This table covers 17 crystals of space group Cmmm that contain fluorine. Their density and minimum direct gap were obtained from calculations with PBEsol in Quantum ESPRESSO 7.5.

```
crystal   density (g/cm³)  minimum direct gap (eV)
Pb2OF2               8.89                    1.516
ZnCdF4               5.24                    2.879
ZnCdH2F2             5.21                    1.176
BeCdF4               4.92                    4.122
KAl2TlF8             4.62                    5.851
Sr2OF2               4.57                    3.104
MgCdF4               4.48                    4.281
CaCdF4               4.08                    4.451
Na2YTe2F             4.07                    1.187
Mg3CdF8              3.88                    5.216
SrZnH2F2             3.72                    0.654
CaZnF4               3.72                    4.952
Na2YSe2F             3.66                    1.521
MgZnH2F2             3.44                    0.845
Ca2OF2               3.10                    3.305
CaMgF4               2.93                    6.745
Na2YS2F              2.81                    1.666
```

The density ranges from 2.81 g/cm³ for Na2YS2F to 8.89 g/cm³ for Pb2OF2. Across the table, the minimum direct gap and the density vary without a recognizable connection. The mean density is 5.52 g/cm³ for the 3 crystals that contain oxygen and 4.06 g/cm³ for all other crystals in the table.

Such calculations leave open whether each of these crystals can be synthesized. Some of them have been described only theoretically.